This memo covers 15 crystals of space group Pm-3m that contain nitrogen. Their density and lattice parameter a were calculated with the unnamed code using PBEsol, and the results are tabulated below.

```
crystal	density (g/cm³)	a (Å)
W3N4	13.8	4.18
TaN	13.0	4.21
Fe3PtN	11.4	3.80
PdCu3N	9.3	3.82
Ni3CuN	8.4	3.68
Co4N	8.4	3.67
Mn3GeN	8.1	3.72
Mn3GaN	8.0	3.72
Fe4N	7.9	3.69
Mn3SiN	6.9	3.68
Cu3N	6.4	3.77
Ti3InN	6.3	4.15
Sr3AsN	4.6	5.04
Ti3AlN	4.5	4.09
Ca3SbN	3.8	4.80
```

Of the crystals listed, Sr3AsN has the largest lattice parameter a (5.04 Å) and Co4N the smallest (3.67 Å). Comparing density with lattice parameter a across the table shows no obvious pattern.